## Lattice parameter c and band gap of crystals of space group Imm2 that contain boron

Calculations with PBE, performed in GPAW, provide the lattice parameter c and band gap of the 15 crystals of space group Imm2 that contain boron gathered in the following table. The mean atomic mass is not a result of the calculations but follows directly from the chemical formula.

| crystal | mean atomic mass (u) | c (Å) | band gap (eV) |
|---|---|---|---|
| AlB2N3 | 15.10 | 3.938 | 3.035 |
| B3PN2 | 15.24 | 3.961 | 0.709 |
| B3AsN2 | 22.56 | 4.043 | 0.000 |
| B5P3N2 | 17.50 | 4.218 | 0.604 |
| B3P2N | 18.06 | 4.260 | 0.709 |
| B3SbP2 | 36.02 | 4.795 | 0.595 |
| B3SbAs2 | 50.67 | 4.970 | 0.867 |
| Al3B2P5 | 25.74 | 5.096 | 0.582 |
| GaB2As3 | 52.68 | 5.182 | 0.508 |
| AlB2As3 | 45.56 | 5.193 | 0.546 |
| Al2BAsP2 | 33.61 | 5.353 | 0.977 |
| Ga2WB2 | 68.98 | 5.583 | 0.000 |
| AlB2Sb3 | 68.98 | 5.644 | 0.257 |
| In2BAsP2 | 62.89 | 5.699 | 0.298 |
| InB2Sb3 | 83.62 | 5.811 | 0.000 |

The mean atomic mass and the band gap broadly move in opposite directions: where the mean atomic mass is higher, the band gap is usually smaller. Not every pair follows this pattern. Although B3SbAs2 has a higher mean atomic mass than B3AsN2, 50.67 u versus 22.56 u, its band gap of 0.867 eV is larger than that of B3AsN2, which is 0.000 eV. Another exception is found in Al2BAsP2 and B5P3N2. Here Al2BAsP2 has the higher mean atomic mass, 33.61 u against 17.50 u for B5P3N2, while its band gap of 0.977 eV is larger than that of B5P3N2, which is 0.604 eV.